## Films that contain potassium: calculated minimum direct gap, electron affinity, mean nearest-neighbour distance and ionisation energy

Listed below are the minimum direct gap, electron affinity, mean nearest-neighbour distance and ionisation energy of 9 films that contain potassium. All values were calculated at the PBEsol level, with GPAW 26.7.0 used throughout.

| crystal | crystal structure | film | minimum direct gap (eV) | electron affinity (eV) | mean nearest-neighbour distance (Å) | ionisation energy (eV) |
|---|---|---|---|---|---|---|
| KAsF6(11-20) | R-3 | 11.1 Å | 5.0 | 4.518 | 1.897 | 9.6 |
| KC(100) | Immm | 9.3 Å | 3.1 | 0.832 | 2.090 | 3.8 |
| KTlO(010) | C2/m | 3.6 Å | 1.7 | 2.463 | 2.426 | 4.2 |
| K2Na3Cl5(001) | – | 14 Å, K at the surface | 4.8 | 0.819 | 2.802 | 5.6 |
| KNaLi2Te2(110) | Pmma | 9.3 Å | 2.1 | 2.218 | 2.857 | 4.3 |
| KCl(001) | – | 12 Å, K at the surface | 5.0 | 1.211 | 3.100 | 6.3 |
| KNaI2(11-20) | R-3m | 9.4 Å | 3.4 | 2.104 | 3.181 | 5.6 |
| Rb2K3Cl5(010) | C2/m | 10.7 Å | 4.3 | 1.197 | 3.203 | 5.5 |
| KNa2I3(001) | – | 10 Å, Na at the surface | 3.5 | 2.673 | 3.280 | 6.1 |

A tendency is observed for the ionisation energy to be higher where the minimum direct gap is larger. A departure from this tendency is seen for K2Na3Cl5(001) and KNa2I3(001). Although the minimum direct gap of K2Na3Cl5(001) (4.8 eV) is larger than that of KNa2I3(001) (3.5 eV), its ionisation energy is lower, at 5.6 eV against 6.1 eV.